### Computed band gaps, crystals that contain gallium

The table below gives calculated band gaps for 7 crystals that contain gallium, obtained with WC as implemented in GPAW 26.7.0. Before these calculations, all geometries had been optimised using LDA. The mean atomic mass is not a calculated result. It follows directly from the chemical formula.

```
crystal	structure	mean atomic mass (u)	band gap (eV)
GaIn2P3	Imm2	65.4	0.929
GaSb	zinc blende	95.7	0.223
AlGa2P3	Cm	43.2	1.478
GaIn3N4	P6_3mc	58.8	0.175
AlGa2P3	Imm2	43.2	1.490
Al2Ga3In3Sb8	Cm	98.9	0.000
AlGa3Sb4	Amm2	90.4	0.314
```

The values of band gap span from 0.000 eV (Al2Ga3In3Sb8) up to 1.490 eV (AlGa2P3 (Imm2)). There is a broad tendency for a larger band gap to go with a lower mean atomic mass. AlGa3Sb4 and GaIn3N4 go against this tendency. The band gap of AlGa3Sb4 is larger (0.314 eV compared with 0.175 eV), but its mean atomic mass, at 90.4 u, is higher than the 58.8 u of GaIn3N4. The mean band gap is 1.299 eV for the 3 crystals that contain phosphorus and 0.178 eV for those that do not. Users should expect the WC band gaps to be smaller, as a rule, than measured values.